Table of minimum direct gaps: crystals that contain germanium

Calculated with r2SCAN+D3(BJ) in VASP, the minimum direct gaps of 15 crystals that contain germanium are listed here. The structures used here had been relaxed with PBEsol. Unlike the other columns, mean atomic mass is taken from the formula, not calculated.

| crystal | structure | minimum direct gap (eV) | mean atomic mass (u) |
|---|---|---|---|
| CdGe2SnN4 | Cm | 1.0 | 54 |
| GeO2 | P6_422 | 3.7 | 35 |
| SiGe5N8 | I-4 | 2.9 | 36 |
| Cs2GePbBr6 | P4/mmm | 0.8 | 103 |
| CaGeN2 | I-42d | 3.3 | 35 |
| SiGeO4 | I4_1md | 3.8 | 27 |
| GeO2 | P6_222 | 3.9 | 35 |
| Cs2GeSnCl6 | P4/mmm | 0.4 | 67 |
| GeO2 | P3_221 | 3.9 | 35 |
| Al2Ga2GeO8 | C2/m | 3.7 | 30 |
| GeO2 | C2 | 4.2 | 35 |
| Si2GeN4 | P2_1/m | 4.3 | 26 |
| GeSeS | P1 | 2.2 | 61 |
| SiGeSn2 | R3m | 0.2 | 85 |
| Si3Ge3N8 | C2 | 3.7 | 30 |

Broadly, mean atomic mass falls as minimum direct gap rises. An exception is GeO2 (P6_222). Its minimum direct gap, 3.9 eV, is larger than that of Al2Ga2GeO8, 3.7 eV, but its mean atomic mass, 35 u, is higher than the 30 u of Al2Ga2GeO8.

GeO2 (P3_221) and Si3Ge3N8 are also an exception: GeO2 (P3_221) has the larger minimum direct gap (3.9 eV against 3.7 eV), yet its mean atomic mass is higher (35 u against 30 u). The largest minimum direct gap is that of Si2GeN4, at 4.3 eV, and the smallest is that of SiGeSn2, at 0.2 eV. The minimum direct gap averages 0.5 eV among the 3 crystals that contain tin and 3.4 eV among the rest.